Calculated band gaps of crystals that contain tellurium

The following table gives the band gaps of 7 crystals that contain tellurium, as calculated with RPBE in SIESTA. The crystal structures had been relaxed beforehand with r2SCAN. The mean atomic mass required no calculation of the crystal and was obtained from the formula alone.

| crystal | band gap (eV) | mean atomic mass (u) |
|---|---|---|
| AuSbTeSe (R3m) | 0.000 | 131 |
| AgSbTeSe (R3m) | 0.000 | 109 |
| CuSbTeSe (R3m) | 0.210 | 98 |
| ScCuTe2 (P3m1) | 0.247 | 91 |
| Cu2HgSiTe4 (I-42m) | 0.248 | 108 |
| ZnCu2SiTe4 (I-42m) | 0.398 | 91 |
| CdCu2SiTe4 (I-42m) | 0.554 | 97 |

A tendency was apparent for the mean atomic mass to be lower in crystals whose band gap was larger. An exception to this tendency was CdCu2SiTe4: its band gap was larger than that of ScCuTe2 (0.554 eV against 0.247 eV), yet its mean atomic mass was higher (97 u against 91 u). Averaged over the 3 crystals that contain selenium, the band gap was 0.070 eV, compared with 0.362 eV for the remaining crystals.